For 12 sheets that contain nickel, the net spin moment per atom, ionisation energy and band gap were calculated with rev-vdW-DF2, using VASP 6.6.1, and are given below.

| crystal | form | net moment per atom (μB) | ionisation energy (eV) | band gap (eV) |
|---|---|---|---|---|
| NiH2O2 | 2 layers | 0.4 | 2.6 | 0.8 |
| NiI2 | single layer | 0.7 | 5.3 | 0.2 |
| NiPbI4 | 2 layers | 0.3 | 5.8 | 0.5 |
| MnNi2Cl6 | single layer | 1.0 | 6.3 | 0.5 |
| CdNi2Br6 | 2 layers | 0.4 | 6.3 | 0.7 |
| Ni2BrCl3 | single layer | 0.7 | 6.4 | 0.7 |
| NiSnBr6 | single layer | 0.2 | 6.5 | 1.1 |
| V2NiO6 | single layer | 0.2 | 6.5 | 0.9 |
| NiCl2 | 3 layers | 0.7 | 6.6 | 0.9 |
| TiNiCl6 | 2 layers | 0.2 | 7.0 | 1.2 |
| NiPO3 | 2 layers | 0.4 | 7.3 | 0.7 |
| NiCl2O8 | single layer | 0.2 | 8.1 | 1.5 |

Crystals with a larger net spin moment per atom mostly had a smaller band gap. The tendency did not hold for NiCl2 and NiPbI4. NiCl2 had a net spin moment per atom of 0.7 μB and a band gap of 0.9 eV, while NiPbI4 had 0.3 μB and 0.5 eV, so the larger net spin moment per atom came with the larger band gap.